The following values of the density and volume per atom refer to 8 crystals of space group P6/mmm and were obtained from TPSS calculations performed with VASP.

```
crystal   density (g/cm³)  volume per atom (Å³)
BaSi2                 4.3                24.705
SrGa2                 4.9                25.730
In                    7.1                26.987
Sn                    7.1                27.634
TlSb2                 8.7                28.655
TlBi2                10.9                31.732
HfPt6Si6             12.5                15.530
YbPt5                17.6                18.009
```

The values of the volume per atom and of the density appear largely unrelated in the present selection. Dividing the mean atomic mass, in u, by the volume per atom, in Å³, and multiplying by 1.6605 gives the density in g/cm³.